This table covers 19 crystals that contain titanium. The columns give formation energy and volume per atom, calculated with PET-OMAD-S using UPET. No calculation was needed for the mean atomic mass. The formula gives it.

| crystal | mean atomic mass (u) | formation energy (eV/atom) | volume per atom (Å³) |
|---|---|---|---|
| TiW7 (Pm-3) | 167 | 0.066 | 15.89 |
| Ti3W (R-3m) | 82 | 0.053 | 15.88 |
| TiMo3 (Cmmm) | 84 | −0.059 | 15.35 |
| TiTaC2 (R3m) | 63 | −0.142 | 13.38 |
| TiAl (P-3m1) | 37 | −0.154 | 16.39 |
| TiAl2 (Fddd) | 34 | −0.222 | 16.18 |
| Ti3NbSi2C2 (Pmm2) | 40 | −0.339 | 13.47 |
| LuTiRu2 (Heusler) | 106 | −0.481 | 15.83 |
| TiMoC2 (P4/mmm) | 42 | −0.491 | 9.99 |
| Zr2TiTaSi4 (Pmm2) | 65 | −0.534 | 16.20 |
| TiTaSi4 (Amm2) | 57 | −0.545 | 14.22 |
| TiTaSi4 (C2/m) | 57 | −0.547 | 14.25 |
| Ti2NbVSi8 (Amm2) | 39 | −0.568 | 13.81 |
| TiMo2Si6 (C222) | 45 | −0.603 | 13.37 |
| Ti2C (Fd-3m) | 36 | −0.723 | 13.02 |
| ZrTi2VN2 (Amm2) | 44 | −1.303 | 12.47 |
| Ti2NbN2 (R3m) | 43 | −1.533 | 11.30 |
| Ti3NbN4 (Cmmm) | 37 | −1.769 | 9.60 |
| Zr3TiN4 (I4/mmm) | 47 | −1.923 | 11.24 |

The formation energy and the volume per atom tend to rise together. TiTaC2 and Zr2TiTaSi4 go against the tendency. The formation energy is higher for TiTaC2, at −0.142 eV/atom against −0.534 eV/atom. Its volume per atom is still smaller, at 13.38 Å³ against 16.20 Å³. TiAl has the largest volume per atom in the table, at 16.39 Å³. Ti3NbN4 has the smallest, at 9.60 Å³.